# Maximum shift of a host atom and outward shift of the neighbours of zinc vacancies

The following 13 zinc vacancies are listed with their maximum shift of a host atom and outward shift of the neighbours, as calculated with PBE in the program VASP.

| crystal | crystal structure | defect | max. shift of a host atom (Å) | mean outward shift of neighbours (Å) |
|---|---|---|---|---|
| Zn8Cu5 | I-43m | Zn vacancy (12-fold site), cell of 25 atoms | 0.422 | -0.105 |
| MgZn5O6 | P3m1 | Zn vacancy (site 3 of 5), cell of 35 atoms | 0.355 | 0.292 |
| Mg2ZnCdO4 | Cm | Zn vacancy (site 1 of 2), cell of 31 atoms | 0.332 | 0.230 |
| MgZnTe2 | P3m1 | Zn vacancy (site 2 of 2), cell of 31 atoms | 0.295 | -0.065 |
| MgZn2O3 | Cmc2_1 | Zn vacancy (site 2 of 2), cell of 23 atoms | 0.211 | 0.180 |
| Zn4CdS5 | R3m | Zn vacancy (site 1 of 4), cell of 29 atoms | 0.204 | -0.036 |
| Zn2Cd2Te3Se | Pmm2 | Zn vacancy, cell of 31 atoms | 0.194 | -0.126 |
| ZnHgS2 | P3m1 | Zn vacancy (site 2 of 3), cell of 35 atoms | 0.166 | 0.119 |
| TiZn | CsCl type | Zn vacancy, cell of 31 atoms | 0.128 | -0.128 |
| Zn2SeS | P3m1 | Zn vacancy (site 2 of 6), cell of 35 atoms | 0.107 | 0.033 |
| Zn6SeS5 | P3m1 | Zn vacancy (site 4 of 6), cell of 35 atoms | 0.093 | -0.010 |
| HfZn2 | cubic Laves | Zn vacancy, cell of 23 atoms | 0.088 | -0.083 |
| Zn2Pt | antifluorite | Zn vacancy, cell of 23 atoms | 0.029 | -0.004 |

No consistent pattern links the maximum shift of a host atom to the outward shift of the neighbours in these data. The 4 crystals that contain magnesium have a mean maximum shift of a host atom of 0.298 Å, compared with 0.159 Å for the others. Of the crystals in the table, the Zn vacancy in Zn8Cu5 has the largest maximum shift of a host atom at 0.422 Å, and the Zn vacancy in Zn2Pt has the smallest, at 0.029 Å.